The table lists the minimum direct gap and effective hole mass of 7 crystals that contain zirconium, calculated with GLLB-SC in GPAW. Geometries were taken from a preceding PBE+D3(BJ) relaxation. The mean atomic mass is not a calculated quantity. It follows directly from the chemical formula.

| crystal | structure | minimum direct gap (eV) | mean atomic mass (u) | hole mass (mₑ) |
|---|---|---|---|---|
| ZrHfSi2O8 | Amm2 | 6.025 | 38 | 1.6 |
| ZrS2 | CdI2 type | 2.459 | 52 | 0.7 |
| ZrPCl | P3m1 | 3.176 | 53 | 1.3 |
| ZrHf2TiS8 | P2/m | 1.016 | 63 | 0.6 |
| Zr2PtSnS8 | C2/m | 1.517 | 63 | 0.6 |
| Zr3SnSe7S | P3m1 | 1.441 | 81 | 0.3 |
| ZrGeTe4 | Cmc2_1 | 0.504 | 112 | 0.4 |

In most cases the mean atomic mass is lower where the minimum direct gap is larger. ZrPCl deviates from this trend: its minimum direct gap (3.176 eV) exceeds that of ZrS2 (2.459 eV), yet its mean atomic mass (53 u) is higher than that of ZrS2 (52 u). The largest minimum direct gap is found for ZrHfSi2O8, the smallest minimum direct gap for ZrGeTe4. The minimum direct gap averages 1.608 eV over the 4 entries that contain sulfur and 3.235 eV over all other entries.